For 20 crystals that contain platinum, the Fermi velocity and density of states near the Fermi level were calculated with revTPSS, using VASP, and are given in the following table. The structures used here are those obtained earlier by relaxation with PBEsol. No calculation enters the mean atomic mass, which is given by the formula of each crystal.

| crystal | structure | mean atomic mass (u) | mean Fermi velocity (×10⁵ m/s) | DOS within 0.2 eV of the Fermi level (states/eV per atom) |
|---|---|---|---|---|
| Ni3Pt | Cmmm | 92.8 | 2.65 | 1.3 |
| FeCoPt | Imm2 | 103.3 | 2.92 | 1.0 |
| PtRh3 | Imm2 | 126.0 | 3.11 | 1.8 |
| FePt | CsCl type | 125.5 | 3.47 | 1.2 |
| CoNiPt | P3m1 | 104.2 | 3.49 | 1.1 |
| PtIr3 | Imm2 | 192.9 | 3.51 | 1.4 |
| Co2NiPt | Cmmm | 92.9 | 3.57 | 0.9 |
| Co2NiPt | P3m1 | 92.9 | 3.77 | 0.8 |
| CoPt | WC type | 127.0 | 3.96 | 0.9 |
| Ag2PtIr | P4/mmm | 150.8 | 3.99 | 1.0 |
| CoPt | R-3m | 127.0 | 4.21 | 1.0 |
| FePt3 | R-3m | 160.3 | 4.55 | 0.9 |
| FeCoPt2 | P4/mmm | 126.2 | 4.83 | 0.5 |
| FePt | P4/mmm | 125.5 | 5.35 | 0.6 |
| PdPtSbP | P3m1 | 113.6 | 6.07 | 0.5 |
| PdPtSnSb | P3m1 | 135.5 | 7.20 | 0.4 |
| Al3Pt | R-3m | 69.0 | 7.22 | 0.3 |
| PdPtBiSb | P3m1 | 158.1 | 7.27 | 0.5 |
| PdPtPbSb | P3m1 | 157.6 | 7.63 | 0.4 |
| Al2PtIr | P4/mmm | 110.3 | 9.01 | 0.2 |

- The Fermi velocity ranges from 2.65 ×10⁵ m/s for Ni3Pt to 9.01 ×10⁵ m/s for Al2PtIr.
- Crystals with a higher density of states near the Fermi level tend to have a lower Fermi velocity.
- Of PtIr3 and FeCoPt, it is PtIr3 that has the higher density of states near the Fermi level (1.4 states/eV per atom, against 1.0 states/eV per atom for FeCoPt). Its Fermi velocity, however, is higher: 3.51 ×10⁵ m/s against 2.92 ×10⁵ m/s.
- The mean Fermi velocity is 7.04 ×10⁵ m/s over the 4 crystals that contain palladium and 4.35 ×10⁵ m/s over the remaining ones.